### Crystals that contain silicon: mean nearest-neighbour distance and density

We calculated the mean nearest-neighbour distance and density of 10 crystals that contain silicon. The method was SevenNet-l3i5, and the program was SevenNet 0.13.0. The mean atomic mass is given for reference. It is obtained from the formula, not from the calculations.

| crystal | structure | mean nearest-neighbour distance (Å) | density (g/cm³) | mean atomic mass (u) |
|---|---|---|---|---|
| Ni3IrSi3Ge | R3 | 2.3273 | 8.6 | 65.6 |
| Si3Pb3N8 | P-6 | 1.8651 | 6.8 | 58.4 |
| SiSn5C6 | P31m | 2.0648 | 6.4 | 57.8 |
| La6ZnSiC2 | P4/mmm | 2.7846 | 5.7 | 95.1 |
| CoNiSi4 | C2/m | 2.3121 | 4.9 | 38.3 |
| SiGe5 | P3m1 | 2.4503 | 4.7 | 65.2 |
| SiGe4 | Imma | 2.4490 | 4.6 | 63.7 |
| BeSiAs2 | R3m | 2.2892 | 4.0 | 46.7 |
| TiSiO4 | P2/c | 1.8143 | 3.8 | 23.3 |
| SiGeN2O | Cm | 1.7178 | 3.7 | 28.9 |

Of all crystals listed, La6ZnSiC2 has the largest mean nearest-neighbour distance (2.7846 Å). SiGeN2O has the smallest mean nearest-neighbour distance (1.7178 Å). In this table, mean nearest-neighbour distance and mean atomic mass mostly rise together. A few crystals may depart from this. The trend does not hold for CoNiSi4 and Si3Pb3N8. CoNiSi4 has a larger mean nearest-neighbour distance than Si3Pb3N8 (2.3121 Å and 1.8651 Å). Its mean atomic mass of 38.3 u is still lower than the 58.4 u of Si3Pb3N8.